Take 11 crystals of space group P4/mmm that contain nitrogen. Their longitudinal speed of sound and linear thermal expansion coefficient at 300 K were worked out with PET-OMAD-S in UPET 0.3.1, and that is what the table shows.

| crystal | longitudinal speed of sound (km/s) | linear thermal expansion at 300 K (×10⁻⁶/K) |
|---|---|---|
| LuTiN2 | 6.786 | 15 |
| SrCa2SbN | 5.306 | 15 |
| SrCa2BiN | 4.597 | 16 |
| HfTiCN | 7.076 | 7 |
| ScHfN2 | 7.029 | 7 |
| Sr2CaBiN | 4.231 | 19 |
| Ti2CN | 9.669 | 7 |
| TiGaN2 | 8.602 | 11 |
| ScZrN2 | 8.694 | 6 |
| ZrTiN2 | 8.315 | 8 |
| ScTiN2 | 9.700 | 7 |

Looking across the table, a larger linear thermal expansion coefficient at 300 K tends to come with a lower longitudinal speed of sound. Compare TiGaN2 with ScHfN2. The linear thermal expansion coefficient at 300 K is larger for TiGaN2 (11 ×10⁻⁶/K against 7 ×10⁻⁶/K), but the longitudinal speed of sound of TiGaN2 is higher (8.602 km/s against 7.029 km/s). Take ScTiN2 7 ×10⁻⁶/K, ScZrN2 6 ×10⁻⁶/K, ScHfN2 7 ×10⁻⁶/K: only one element changes, down its group, but the linear thermal expansion coefficient at 300 K neither climbs nor drops all the way through.

Some of these crystals exist only on paper, and calculations of this kind don't show whether all of them can be made.